### Table of maximum gap near the Fermi level and defect formation energy for hydrogen interstitials in crystals that contain germanium

Calculations with PBE in VASP give the maximum gap near the Fermi level and defect formation energy for each of the 10 hydrogen interstitials in crystals that contain germanium in the table.

```
crystal    crystal structure                            defect  max. gap near the Fermi level (eV)  defect formation energy (eV)
GeSn3O8                 Immm  H interstitial, cell of 25 atoms                                0.74                           0.5
GeSnO4                  Cmmm  H interstitial, cell of 25 atoms                                0.79                           0.5
Hf5GeN8                  I-4  H interstitial, cell of 29 atoms                                1.76                           0.8
HfGeSn2O8               Cmm2  H interstitial, cell of 25 atoms                                1.70                           1.0
Si5Ge7                    Cm  H interstitial, cell of 25 atoms                                0.22                           1.4
Si7Ge3                    Cm  H interstitial, cell of 31 atoms                                0.43                           1.5
Si13Ge3                   Cm  H interstitial, cell of 33 atoms                                0.39                           1.5
Si11Ge                    C2  H interstitial, cell of 37 atoms                                0.44                           1.5
ZrHfGe2O8                I-4  H interstitial, cell of 25 atoms                                3.32                           2.4
Hf3GeO8                P-43m  H interstitial, cell of 25 atoms                                4.13                           3.6
```

With 4.13 eV, the maximum gap near the Fermi level of the H interstitial in Hf3GeO8 is the largest in the table. The maximum gap near the Fermi level of the H interstitial in Si5Ge7, 0.22 eV, is the smallest. No clear connection between the defect formation energy and the maximum gap near the Fermi level can be read from this table. Among the crystals, 4 contain hafnium. Their mean maximum gap near the Fermi level is 2.73 eV, while the other crystals have a mean of 0.50 eV.

We consider neutral defects only, and the energies assume that atoms are exchanged with the pure elements.